# Shear modulus and band gap for crystals of 5 elements

This page gathers shear modulus and band gap for 15 crystals of 5 elements. None of these numbers are measured. They come from PBEsol calculations run in the unnamed plane-wave code. With PBEsol, calculated band gaps tend to come out smaller than measured ones.

```
crystal         structure  shear modulus (GPa)  band gap (eV)
Cs3Rb3I2BrCl3        Cmm2                  7.8            3.8
Cs4Ca4SbAs2P         I4mm                 10.3            1.6
CdAg2PbTeS3            Cm                 12.5            0.0
Al2GaCd3Sb3Te3         Cm                 21.1            0.6
Zn2CdHgSeS3            Pm                 22.0            0.4
AlGaIn4As4P2           P1                 32.8            0.3
AlGaIn2As2P2         Fmm2                 35.7            0.7
Li4Cd2SiGeO8           Pm                 37.5            2.7
AlGaIn2Cd2O8          R3m                 37.6            0.8
AlGa3SbAs2P            Cm                 40.3            0.4
AlGa4InAs3P3           P1                 42.7            0.9
AlGa4InAs2P4           Cm                 44.3            1.2
CaMg5GeSnO2          Amm2                 47.9            0.0
YAl6GaIn4N12           P1                 75.0            1.6
BaSrHfTiO6         P4/mmm                108.4            2.4
```

Among these crystals, BaSrHfTiO6 has the highest shear modulus (108.4 GPa) and Cs3Rb3I2BrCl3 the lowest (7.8 GPa). We do not see any clear link between shear modulus and band gap for these crystals. The mean shear modulus is 57.9 GPa for the 4 crystals that contain oxygen and 31.3 GPa for all others. Compare Li4Cd2SiGeO8 and AlGaIn2Cd2O8. Their shear modulus is close (37.5 GPa versus 37.6 GPa), while their band gap is not (2.7 eV versus 0.8 eV).